Mean nearest-neighbour distance and band gap of films that contain indium

To get a feel for how such data can be read, we start from a table of 13 films that contain indium. Their mean nearest-neighbour distance and band gap were calculated with PBEsol in GPAW 26.7.0.

```
crystal           crystal structure                    film  mean nearest-neighbour distance (Å)  band gap (eV)
Ga2InSb3(11-20)                P3m1                   8.8 Å                                 2.67          0.600
Ga2In2SbAs3(010)                 Cm                   6.3 Å                                 2.53          0.180
YScInN3(010)                   Imm2                   9.4 Å                                 2.25          1.199
Sc2InN3(110)                 I4/mmm                   6.8 Å                                 2.20          1.305
AlInAs2(11-20)                 P3m1                  12.4 Å                                 2.49          1.063
In4Cu(110)                     Ccce                   8.2 Å                                 2.58          0.000
In2SbP(11-20)                   R3m                   6.6 Å                                 2.60          0.264
GaInS3(001)                    C2/m                  14.0 Å                                 2.35          0.000
In2O3(0001)                    R-3c                   7.3 Å                                 2.06          1.629
AlInP2(100)                   P-4m2                  10.0 Å                                 2.42          0.821
InAuSn2(110)                 P4/mmm                   4.8 Å                                 2.99          0.000
GaInBiTe3(10-10)                  –  8 Å, Ga at the surface                                 2.93          0.000
TaInSe2(11-20)                P-6m2                   8.5 Å                                 2.63          0.000
```

In most cases, the crystal with the larger band gap of a pair is also the one whose mean nearest-neighbour distance is smaller, so one property tends to fall as the other rises. We should not expect the rule to hold for every pair. For Ga2InSb3(11-20) and GaInS3(001), the band gap values are 0.600 eV and 0.000 eV, so Ga2InSb3(11-20) has the larger one, but the mean nearest-neighbour distance values are 2.67 Å and 2.35 Å, and the mean nearest-neighbour distance of Ga2InSb3(11-20) is larger. Reading down the column, we find that the mean nearest-neighbour distance is largest for InAuSn2(110), at 2.99 Å, and smallest for In2O3(0001), at 2.06 Å.